Here are 12 films that contain gallium, each with its ionisation energy, minimum direct gap, electron affinity and surface energy. The numbers come from calculations with PBE, run in Quantum ESPRESSO 7.5.

```
crystal	crystal structure	film	ionisation energy (eV)	minimum direct gap (eV)	electron affinity (eV)	surface energy (J/m²)
GaInCu2O4(11-20)	P-3m1	8.0 Å	4.628	0.2	4.4	0.70
GaIn4Sb5(010)	Cm	7.0 Å	4.598	0.6	4.3	0.38
GaInN2(010)	Cm	5.1 Å	5.319	0.6	4.7	1.39
GaInAsP(010)	Cm	6.2 Å	5.086	0.8	4.6	0.58
AlGa2SbAs2(11-20)	P3m1	10.4 Å	4.856	0.9	4.1	0.51
Al3GaSb2P2(11-20)	R3m	10.4 Å	4.965	1.0	4.3	0.49
Al4GaSb2As3(11-20)	R3m	8.4 Å	5.020	1.3	4.1	0.55
GaIn3Sb4(010)	Cm	4.6 Å	4.814	1.3	3.8	0.29
Al2GaSb3(11-20)	P3m1	4.4 Å	5.016	1.4	3.7	0.41
Al2GaAs2P(010)	Imm2	12.0 Å	5.252	1.7	4.1	0.73
Al3GaPN3(11-20)	P3m1	4.9 Å	5.107	1.7	3.7	1.11
GaAlN2(100)	Pca2_1	13.7 Å	5.650	2.2	3.5	1.86
```

In most cases, the crystals with the larger electron affinity show the smaller minimum direct gap. Al2GaAs2P(010) and GaIn3Sb4(010) break the pattern. The electron affinity of Al2GaAs2P(010), 4.1 eV, is larger than the 3.8 eV of GaIn3Sb4(010). Even so, its minimum direct gap is larger: 1.7 eV against 1.3 eV. Among the crystals, 5 contain indium. Their mean electron affinity is 4.4 eV, compared with 3.9 eV for the others.